For 12 films that contain titanium, the work function and density of states near the Fermi level given below were calculated with LDA using VASP 6.6.1. All structures were taken after a relaxation with PBEsol.

| crystal | crystal structure | film | work function (eV) | DOS within 0.2 eV of the Fermi level (states/eV per atom) |
|---|---|---|---|---|
| TiNbO4(100) | I-4m2 | 7.8 Å | 4.21 | 0.19 |
| TiVC2(110) | P4/mmm | 16.8 Å | 4.44 | 0.38 |
| TiSi(100) | – | 10 Å, Si at the surface | 3.25 | 0.58 |
| Ti5Al2Sb8(101) | – | 11 Å, Al at the surface | 4.26 | 0.60 |
| Ti2Cr2BiSb3(10-10) | – | 14 Å, Bi at the surface | 4.79 | 0.63 |
| TiAl2(100) | Cmmm | 9.8 Å | 4.40 | 0.69 |
| Ti2VSi3(010) | Amm2 | 7.5 Å | 4.64 | 0.75 |
| TiCoSi(110) | – | 8 Å, Ti at the surface | 4.67 | 0.79 |
| TiTaRu2(100) | Pmma | 6.6 Å | 4.87 | 0.79 |
| TiNbRu2(110) | Heusler | 4.4 Å | 4.58 | 0.90 |
| Ti4Ni3Cu2(111) | – | 10 Å, Cu at the surface | 5.09 | 1.14 |
| Ti3Ag(0001) | P6_3/mmc | 9.6 Å | 4.48 | 1.71 |

Comparing any two crystals, the one with the larger work function usually has the higher density of states near the Fermi level too. For Ti2Cr2BiSb3(10-10) and Ti3Ag(0001), the work function is 4.79 eV and 4.48 eV, and the density of states near the Fermi level is 0.63 states/eV per atom and 1.71 states/eV per atom. Here the crystal with the larger work function has the lower density of states near the Fermi level, against the tendency. TiVC2(110) and Ti5Al2Sb8(101) form a further exception: TiVC2(110) has the larger work function (4.44 eV against 4.26 eV), yet its density of states near the Fermi level of 0.38 states/eV per atom is lower than the 0.60 states/eV per atom of Ti5Al2Sb8(101).